### Computed density, volume per atom and formation energy for a set of crystals of space group P2_1/c

The following table collects density, volume per atom and formation energy for 18 crystals of space group P2_1/c. These are calculated values, obtained with PBEsol using VASP.

```
crystal    density (g/cm³)  volume per atom (Å³)  formation energy (eV/atom)
ZnCuS4                 4.4                16.268                     -0.3071
LaLuAl2O6              6.1                12.715                     -3.1596
KLa2TaO6               6.4                15.370                     -3.1177
Ge2O3                  5.8                11.019                     -1.4627
IrCS4                  5.2                17.581                      0.0537
LaTaO4                 7.9                13.434                     -3.3397
CsHSO4                 3.4                16.171                     -1.6883
CaLa2SnO6              6.2                14.157                     -2.9696
TaNO                  11.0                10.598                     -2.0672
ScNbO4                 5.2                10.836                     -3.0411
TiNbO4                 5.1                11.063                     -2.9027
PtSeS                  7.9                21.566                     -0.2927
Pd2SiGe                8.6                15.194                     -0.5683
AgIrTe4                9.1                24.548                     -0.1703
LiCS2                  2.1                16.818                     -0.3034
TaNbO4                 8.0                11.668                     -2.6730
Sn2As2O7               4.5                16.708                     -1.2745
SnSe2O6                4.6                15.053                     -1.1340
```

Of all the crystals listed, AgIrTe4 has the largest volume per atom, at 24.548 Å³. The smallest volume per atom belongs to TaNO, at 10.598 Å³. There is a tendency in the table for the formation energy to be higher where the volume per atom is larger. The tendency is not without exceptions. Compare KLa2TaO6 with Ge2O3: the volume per atom of KLa2TaO6, 15.370 Å³, is larger than the 11.019 Å³ of Ge2O3, and yet the formation energy of KLa2TaO6, -3.1177 eV/atom, is lower than that of Ge2O3, -1.4627 eV/atom. Likewise, LaTaO4 has a larger volume per atom than TaNO (13.434 Å³ and 10.598 Å³), and still its formation energy is lower, at -3.3397 eV/atom for LaTaO4 and -2.0672 eV/atom for TaNO. The mean volume per atom is 13.233 Å³ for the 12 crystals that contain oxygen, and 18.663 Å³ for those that do not. A similar volume per atom does not mean a similar formation energy. Ge2O3 (11.019 Å³) and ScNbO4 (10.836 Å³) show this, with formation energies of -1.4627 eV/atom and -3.0411 eV/atom.